**Values of Poisson's ratio, elastic constant C44 and elastic constant C33 obtained for crystals of three elements**

Calculations with HSE06 in VASP 6.6.1 gave the Poisson's ratio, elastic constant C44 and elastic constant C33 of 9 crystals of three elements, which are collected in the table below.

```
crystal,structure,Poisson's ratio,C44 (GPa),C33 (GPa)
MgCdS2,P-4m2,0.350,29.14,72.13
B2SbAs,P-4m2,0.158,129.51,247.88
Ga2SiS,I-42d,0.265,50.50,114.35
B2AsP,P-4m2,0.130,178.05,331.37
ScCuSe2,R-3m,0.405,1.51,192.26
Cd2TeS,I-42d,0.347,24.09,61.05
B2PN,P-4m2,0.137,266.16,536.47
LaAlO3,R-3c,0.284,115.19,419.03
MgCdTe2,P-4m2,0.337,19.44,49.13
```

On the whole, where the elastic constant C44 was higher, the elastic constant C33 was higher too. This tendency did not hold for MgCdS2 and ScCuSe2. Although MgCdS2 had the higher elastic constant C44 (29.14 GPa against 1.51 GPa), its elastic constant C33 of 72.13 GPa was lower than the 192.26 GPa of ScCuSe2. The 3 crystals that contain cadmium had a mean elastic constant C33 of 60.77 GPa, compared with 306.89 GPa for the others. No crystal in the table exceeded B2PN in elastic constant C33 (536.47 GPa), and none fell below MgCdTe2 (49.13 GPa).